**Elastic constant C13, formation energy and elastic constant C33 across crystals that contain potassium**

Below are calculated elastic constant C13, formation energy and elastic constant C33 for 12 crystals that contain potassium. Method: PET-MAD-S 1.6, program: UPET.

| crystal | structure | C13 (GPa) | formation energy (eV/atom) | C33 (GPa) |
|---|---|---|---|---|
| KNaGa3 | I4/mmm | 14 | −0.197 | 43 |
| K3Na2Br5 | I4/mmm | 5 | −1.985 | 41 |
| K2Mg3Ga3 | R3m | 25 | 0.136 | 33 |
| K2ZnCdP2 | P-6m2 | 12 | −0.523 | 47 |
| K2AgBr3 | P-3m1 | 18 | −1.556 | 31 |
| KYS2 | R-3m | 25 | −2.239 | 76 |
| KAlF4 | I-4m2 | 15 | −3.534 | 36 |
| K6ZnTe4 | P6_3mc | 13 | −1.188 | 16 |
| K2PtSi2 | P-3m1 | 2 | −0.068 | 236 |
| KTiS2 | P-3m1 | 28 | −1.589 | 146 |
| KTe2Se6 | R-3m | 14 | −0.064 | 42 |
| K2ZnSiSe4 | I-4 | 20 | −1.049 | 27 |

I don't see any clear relation between elastic constant C33 and elastic constant C13 in this table. The highest elastic constant C33 belongs to K2PtSi2 (236 GPa), the lowest to K6ZnTe4 (16 GPa).